The table below lists the electron affinity and minimum direct gap of 8 films that contain oxygen, all of which were calculated with vdW-DF2 in SIESTA. These calculations start from crystal structures which had been relaxed with PBEsol beforehand.

| crystal | crystal structure | film | electron affinity (eV) | minimum direct gap (eV) |
|---|---|---|---|---|
| In2Ge2O7(110) | C2/m | 10.5 Å | 6.137 | 1.62 |
| In2O3(001) | C2/m | 13.2 Å | 6.082 | 0.77 |
| Ga2O3(100) | C2/m | 6.0 Å | 5.284 | 2.14 |
| LuVO4(001) | I4_1/a | 8.2 Å | 5.101 | 2.55 |
| CdSnO3(0001) | R-3 | 5.0 Å | 4.424 | 1.87 |
| YTaO4(010) | P2/c | 16.3 Å | 3.698 | 4.20 |
| ZrHfO4(001) | P2_1/c | 10.7 Å | 3.284 | 3.42 |
| Mg5ZnO6(100) | C2/m | 6.3 Å | 2.003 | 3.42 |

In most cases, the crystals with a larger electron affinity are the ones whose minimum direct gap is smaller, so the two properties tend to change in opposite directions. Not all crystals fit this pattern, as the case of YTaO4(010) and Mg5ZnO6(100) shows: the electron affinity of YTaO4(010) is larger (3.698 eV against 2.003 eV), while its minimum direct gap is larger (4.20 eV against 3.42 eV). The two ends of the range of minimum direct gap are YTaO4(010), with the largest minimum direct gap of 4.20 eV, and In2O3(001), with the smallest minimum direct gap of 0.77 eV.